This entry collects the gap between filled and empty levels and substitution energy of 11 calcium-doped crystals. All values come from r2SCAN calculations run in the unnamed code.

```
crystal    crystal structure                      defect  gap between filled and empty levels (eV)  substitution energy (eV)
YP5                   P2_1/m  Ca-doped, cell of 36 atoms                                      0.00                     1.436
Sr3V2O8                 R-3m  Ca-doped, cell of 52 atoms                                      4.08                     0.403
ZrO2                  P2_1/c  Ca-doped, cell of 24 atoms                                      0.66                     6.883
BaTiO3                   R3m  Ca-doped, cell of 45 atoms                                      2.82                     0.307
ScTaO4                  P2/c  Ca-doped, cell of 24 atoms                                      0.00                     4.323
LiLa2FeO6                R-3  Ca-doped, cell of 40 atoms                                      0.00                     4.042
InCuSe2                I-42d  Ca-doped, cell of 32 atoms                                      0.00                    −1.914
SnS                     Pnma  Ca-doped, cell of 32 atoms                                      1.20                    −3.272
Cu2ZnSnS4              I-42m  Ca-doped, cell of 32 atoms                                      0.00                    −1.764
CdS              zinc blende  Ca-doped, cell of 32 atoms                                      1.69                    −2.553
BaSb2O6                P-31m  Ca-doped, cell of 54 atoms                                      3.73                     0.719
```

Whatever the substitution energy, the gap between filled and empty levels varies without any evident dependence on it in this set. All defects are treated as neutral, with energies given for atoms exchanged with the pure elements.